The mean nearest-neighbour distance and surface energy of 16 films with (001) faces were calculated with UPET at the PET-MAD-S 1.6 level and are collected in the table.

```
crystal,crystal structure,film,mean nearest-neighbour distance (Å),surface energy (J/m²)
TiO2(001),Pnma,13.5 Å,1.8250,0.8
Ti2N(001),rutile,7.5 Å,1.9979,2.9
Ti4VCN4(001),Immm,7.4 Å,2.0273,3.1
ZrC(001),rock salt,4.7 Å,2.2493,1.9
CoSbS(001),Pbca,5.8 Å,2.2760,0.8
Fe(001),fcc,15.3 Å,2.3580,3.6
OsSi(001),P2_13,9.6 Å,2.3765,3.1
WMo2Si6(001),C222,13.2 Å,2.5184,1.8
GaPt(001),P2_13,9.9 Å,2.5517,1.2
WSiGe(001),C2/m,18.3 Å,2.5983,1.3
ReW2(001),Fmmm,19.9 Å,2.6749,3.6
NbW(001),P2_1/m,15.9 Å,2.7019,2.9
TaW6(001),C2/m,21.0 Å,2.7066,3.9
Nb(001),bcc,6.6 Å,2.7752,2.6
Au(001),bcc,8.3 Å,2.8026,1.2
LaTe(001),rock salt,6.4 Å,3.2338,0.4
```

In this table there is no clear relation between mean nearest-neighbour distance and surface energy. LaTe(001) has the largest mean nearest-neighbour distance in the table (3.2338 Å), and TiO2(001) the smallest mean nearest-neighbour distance (1.8250 Å).